Crystals that contain scandium: band gaps

We calculate the band gaps of 10 crystals that contain scandium with optB86b-vdW, running VASP, and collect the results in this table. All structures use geometries that r2SCAN relaxed beforehand. We derive the mean atomic mass from the chemical formula, not from the calculations.

```
crystal	structure	mean atomic mass (u)	band gap (eV)
ScCdGe	P6_3mc	76.67	0.000
Sc3Co2Ge3	Cmcm	58.83	0.000
KScHf2O6	Amm2	53.70	3.486
LiScGe	P6_3mc	41.51	0.000
Sc3S2	R-3m	39.80	0.000
Sc3AlIn2N6	Cm	39.63	1.402
Rb2NaScF6	Fm-3m	35.29	7.052
ScNbO4	P2/c	33.64	3.543
ScOF	P2_1/c	26.65	4.491
Sc3Al3Ga2B4N12	P3	23.61	1.964
```

For the 3 crystals that contain germanium, the band gap averages 0.000 eV, compared with 3.134 eV for the rest. The band gap and the mean atomic mass tend to move in opposite directions: a larger band gap usually comes with a lower mean atomic mass. Rb2NaScF6 breaks the pattern relative to Sc3Al3Ga2B4N12. Its band gap is larger (7.052 eV against 1.964 eV), while its mean atomic mass is higher (35.29 u against 23.61 u). The band gap of KScHf2O6 (3.486 eV) is larger than that of Sc3S2 (0.000 eV), and still the mean atomic mass of KScHf2O6, 53.70 u, is higher than the 39.80 u of Sc3S2. This pair also runs against the tendency.